### Table of outward shift of the neighbours and maximum gap near the Fermi level for point defects in crystals that contain silver

The table lists the outward shift of the neighbours and maximum gap near the Fermi level of 18 point defects in crystals that contain silver, all calculated with PBE in the unnamed plane-wave code.

```
crystal       crystal structure                                                                       defect  mean outward shift of neighbours (Å)  max. gap near the Fermi level (eV)
SrCdAg4O4                    C2                                    O vacancy (4-fold site), cell of 29 atoms                                 -0.20                                0.66
Ag2O                      Pn-3m                                                 Ag vacancy, cell of 23 atoms                                 -0.13                                0.20
AlGaAg2Se4                  I-4                            Al-on-Ag antisite (site 2 of 2), cell of 40 atoms                                 -0.12                                0.46
Zn2InAgSe4                   Cm                                   Zn vacancy (site 1 of 2), cell of 31 atoms                                 -0.10                                0.37
Na2AgBi3S6                 C2/m                                          Bi-on-Na antisite, cell of 24 atoms                                 -0.06                                0.91
AgHF2                      R-3m                                                  F vacancy, cell of 51 atoms                                 -0.06                                1.27
NaAgTe                   P4/nmm                                                 Na vacancy, cell of 23 atoms                                 -0.04                                0.52
CuAg3I4                   P-43m                                                 Cu vacancy, cell of 31 atoms                                  0.07                                1.41
Ag3IBr2                   P-3m1                                  Ag vacancy (next to 6 Br), cell of 23 atoms                                  0.09                                0.83
LaAgO2                 P6_3/mmc                                          La-on-Ag antisite, cell of 32 atoms                                  0.12                                2.11
CrAgSe2                     R3m  Ag-on-Cr antisite, +1% biaxial strain in the (0001) plane, cell of 28 atoms                                  0.17                                0.33
AgInTe2                   I-42d                                          Te-on-In antisite, cell of 32 atoms                                  0.18                                0.29
CrAgTe2                     R3m                                          Te-on-Cr antisite, cell of 28 atoms                                  0.19                                0.21
NaLiAg2O2                  C2/c                                          Na-on-Li antisite, cell of 24 atoms                                  0.21                                1.08
Ba2NaCu2AgO4                P-1                                                 Ba vacancy, cell of 29 atoms                                  0.30                                1.77
AgBiAsI                     R3m                                           I-on-Bi antisite, cell of 28 atoms                                  0.31                                0.21
CsAgO                    I4/mmm                                          Cs-on-Ag antisite, cell of 36 atoms                                  0.53                                1.30
AgI                       I-4m2           I vacancy, +3% biaxial strain in the (001) plane, cell of 31 atoms                                  1.00                                1.20
```

The outward shifts of the neighbours did not follow the maximum gaps near the Fermi level in any clear way. Of the crystals in the table, 4 contain iodine. Their outward shift of the neighbours averaged 0.37 Å, whereas the others averaged 0.07 Å. The calculated outward shift of the neighbours was largest for the I vacancy in AgI (1.00 Å) and smallest for the O vacancy in SrCdAg4O4 (-0.20 Å).